**Crystals of four elements compared by band gap and minimum optical phonon frequency**

Here we give calculated band gap and minimum optical phonon frequency for 18 crystals of four elements. All values come from r2SCAN runs in the unnamed plane-wave code.

| crystal | band gap (eV) | min. optical phonon at Γ (cm⁻¹) |
|---|---|---|
| Mg2SiGeN4 (I-4) | 4.04 | 275 |
| Ta2MoCN2 (Amm2) | 0.00 | 177 |
| MgSc2HfO6 (R3) | 5.13 | 176 |
| YSc2InN4 (I-4m2) | 1.17 | 144 |
| Y2CdSiO6 (R-3) | 4.26 | 133 |
| TaNbCN (P3m1) | 0.00 | 103 |
| MgCu2SiS4 (I-42m) | 2.12 | 87 |
| CuBC4N4 (P-43m) | 3.46 | 82 |
| ZnSnAsP (I2_12_12_1) | 0.75 | 75 |
| Y3ZnTlP4 (P-43m) | 1.21 | 52 |
| Al2In2As3P (Amm2) | 1.38 | 51 |
| Sr2Ca2Bi2O (Imm2) | 1.18 | 51 |
| Al2Ga2Sb3As (R3m) | 0.69 | 40 |
| Mg2HgSeS2 (Cm) | 2.01 | 40 |
| Ga6Sb3As2P (P3m1) | 0.00 | 34 |
| Ca2GaAgTe4 (I-42m) | 1.63 | 29 |
| MgCdHg3Se5 (Imm2) | 0.30 | 17 |
| Na2TaNbO6 (R-3) | 2.82 | -128 |

In this table, band gap and minimum optical phonon frequency show no clear relation. The 5 crystals that contain nitrogen have a mean minimum optical phonon frequency of 156 cm⁻¹, the others 51 cm⁻¹. In this set, the minimum optical phonon frequency is highest for Mg2SiGeN4 (275 cm⁻¹) and lowest for Na2TaNbO6 (-128 cm⁻¹).

For the phonon table, negative values indicate imaginary frequencies, which tell us the structure is not stable in this arrangement.